This table gives density, shortest interatomic distance and volume per atom for 6 crystals of space group Pm-3m. The values are not measured. They were calculated with PBE, using the unnamed plane-wave code.

| crystal | density (g/cm³) | shortest distance (Å) | volume per atom (Å³) |
|---|---|---|---|
| Cs3AuS | 3.5 | 3.34 | 59.5 |
| Pd | 9.9 | 2.61 | 17.9 |
| Ru | 10.6 | 2.51 | 15.9 |
| Mg3PbO | 5.6 | 2.22 | 17.4 |
| Fe4N | 7.3 | 1.89 | 10.8 |
| LaB6 | 4.7 | 1.66 | 10.2 |

The shortest interatomic distance and the volume per atom tend to rise together: a larger shortest interatomic distance usually goes with a larger volume per atom. The tendency does not hold for Ru and Mg3PbO. For Ru, the shortest interatomic distance is 2.51 Å and the volume per atom is 15.9 Å³. For Mg3PbO, they are 2.22 Å and 17.4 Å³. So Ru has the larger shortest interatomic distance but the smaller volume per atom. Among these crystals, the volume per atom ranges from 10.2 Å³ for LaB6 to 59.5 Å³ for Cs3AuS.